**Results for crystals that contain beryllium: mean nearest-neighbour distance, basal-plane product of resistivity and mean free path and c-axis Drude plasma energy**

All values in the table come from PBEsol calculations in VASP 6.6.1, and they cover the mean nearest-neighbour distance, basal-plane product of resistivity and mean free path and c-axis Drude plasma energy of 7 crystals that contain beryllium.

| crystal | structure | mean nearest-neighbour distance (Å) | basal-plane product of resistivity and mean free path (×10⁻¹⁶ Ω m²) | c-axis Drude plasma energy (eV) |
|---|---|---|---|---|
| BeCd5 | R32 | 2.8755 | 11.6 | 6.57 |
| Zn5Be | R32 | 2.5854 | 14.2 | 11.05 |
| Ta2Be | I4/mcm | 2.5092 | 13.4 | 5.20 |
| Be5Cd | R32 | 2.3322 | 20.4 | 4.19 |
| ScBe5 | P6/mmm | 2.2521 | 11.8 | 5.29 |
| ZrBe5 | P6/mmm | 2.2395 | 20.2 | 3.53 |
| HfBe5 | P6/mmm | 2.2226 | 17.3 | 3.69 |

In terms of c-axis Drude plasma energy, the range runs from 3.53 eV for ZrBe5 up to 11.05 eV for Zn5Be. Where the mean nearest-neighbour distance is larger, the c-axis Drude plasma energy tends to be higher too. BeCd5 and Zn5Be go the other way. The mean nearest-neighbour distance is 2.8755 Å for BeCd5 and 2.5854 Å for Zn5Be, so larger for BeCd5, but the c-axis Drude plasma energy of BeCd5 is lower, 6.57 eV against 11.05 eV.